**Table of minimum direct gaps: crystals that contain scandium**

This memo covers 10 crystals that contain scandium. Their minimum direct gaps were calculated with the unnamed plane-wave code using HSE06, and the results are tabulated below. The crystal structures were relaxed beforehand with PBEsol. The mean atomic mass column comes from the formula alone and involves no calculation.

```json
[
  {"crystal": "Sc4InN5", "structure": "I4/m", "minimum direct gap (eV)": 2.6, "mean atomic mass (u)": 36.5},
  {"crystal": "YScO3", "structure": "R3c", "minimum direct gap (eV)": 6.3, "mean atomic mass (u)": 36.4},
  {"crystal": "ScTaO4", "structure": "P2/c", "minimum direct gap (eV)": 5.8, "mean atomic mass (u)": 48.3},
  {"crystal": "ScGa2In3N6", "structure": "Cm", "minimum direct gap (eV)": 1.9, "mean atomic mass (u)": 51.1},
  {"crystal": "Sc5AlN6", "structure": "C2/m", "minimum direct gap (eV)": 1.4, "mean atomic mass (u)": 28.0},
  {"crystal": "Sc2GeTe4", "structure": "I-4m2", "minimum direct gap (eV)": 0.7, "mean atomic mass (u)": 96.1},
  {"crystal": "Sc4AlN5", "structure": "I4/m", "minimum direct gap (eV)": 2.3, "mean atomic mass (u)": 27.7},
  {"crystal": "Sc4GaN5", "structure": "I4/m", "minimum direct gap (eV)": 2.5, "mean atomic mass (u)": 32.0},
  {"crystal": "Sc6InN7", "structure": "C2/m", "minimum direct gap (eV)": 2.0, "mean atomic mass (u)": 34.5},
  {"crystal": "YSc2InN4", "structure": "I4/mmm", "minimum direct gap (eV)": 1.7, "mean atomic mass (u)": 43.7}
]
```

For this set of crystals, knowing the minimum direct gap gives little guide to the mean atomic mass. Down one group of the periodic table, the minimum direct gap climbs step by step: Sc4AlN5 2.3 eV, Sc4GaN5 2.5 eV, Sc4InN5 2.6 eV.